The table lists the bulk modulus, Debye temperature and longitudinal speed of sound of 11 crystals that contain niobium, calculated with PBEsol in VASP.

```
crystal   structure  bulk modulus (GPa)  elastic Debye temperature (K)  longitudinal speed of sound (km/s)
LiNbO3       P4/mbm              152.75                            703                               8.078
Nb2Al3Pt   P6_3/mmc              179.45                            482                               6.255
NbReW2         P4mm              303.99                            379                               5.369
NbMnO4        I-4m2              158.16                            473                               6.779
TaNb2VN4       Pmm2              341.96                            753                               8.237
TaNbC2         Pmm2              299.02                            505                               6.550
CsKNb2O6     P4/mmm              184.94                            634                               7.744
NbSi           Cmcm              197.93                            529                               7.105
Nb2Al3Ni   P6_3/mmc              167.98                            578                               7.190
NbVBC          P3m1              279.27                            739                               8.539
NbFeCoSi      F-43m              237.86                            456                               6.555
```

The bulk modulus ranges from 152.75 GPa for LiNbO3 to 341.96 GPa for TaNb2VN4. For these crystals, the bulk modulus gives no clear indication of the longitudinal speed of sound.

Calculations of this kind do not show whether all of these crystals can be made. Some of them exist only on paper.